### Values of densities of states near the Fermi level for crystals that contain tellurium

We calculated the densities of states near the Fermi level of 7 crystals that contain tellurium with LDA, using PySCF, and collected the results in this table. For the structures, we relied on a prior relaxation with rVV10. No calculation is needed for the mean atomic mass, since the formula fixes it.

| crystal | structure | DOS within 0.2 eV of the Fermi level (states/eV per atom) | mean atomic mass (u) |
|---|---|---|---|
| TiTeS | P-6m2 | 0.77 | 69.18 |
| CrTe2 | P-3m1 | 0.54 | 102.40 |
| Cd3SnTeSe3 | P4mm | 0.21 | 102.56 |
| NbMoTe4 | P-6m2 | 0.56 | 116.54 |
| TaWTeSe3 | P3m1 | 0.47 | 121.55 |
| TaReTeSe3 | P3m1 | 0.79 | 121.95 |
| NbWTe4 | P-6m2 | 0.56 | 131.19 |

For this set, the mean atomic mass and the density of states near the Fermi level look largely unrelated. Among these, TaReTeSe3 has the highest density of states near the Fermi level (0.79 states/eV per atom) and Cd3SnTeSe3 has the lowest density of states near the Fermi level (0.21 states/eV per atom).